# Computed mean nearest-neighbour distance, minimum direct gap and ionisation energy for a set of sheets that contain iodine

This table gives mean nearest-neighbour distance, minimum direct gap and ionisation energy for 8 sheets that contain iodine. The values are not measured. They were calculated with vdW-DF-cx, using SIESTA 5.4.2.

| crystal | form | mean nearest-neighbour distance (Å) | minimum direct gap (eV) | ionisation energy (eV) |
|---|---|---|---|---|
| CaI2 | single layer | 3.125 | 4.53 | 6.47 |
| MgI2 | single layer | 2.943 | 4.24 | 6.25 |
| LaIO | single layer | 2.749 | 3.44 | 6.63 |
| PbI2 | single layer | 3.242 | 3.03 | 6.15 |
| LaI3 | 2 layers | 3.166 | 2.93 | 6.69 |
| CdI2 | single layer | 2.997 | 2.72 | 6.09 |
| SnI2 | single layer | 3.196 | 2.59 | 5.70 |
| PbIF | 2 layers | 2.838 | 1.91 | 6.49 |

For these crystals, the minimum direct gap and the ionisation energy are not related in any obvious way.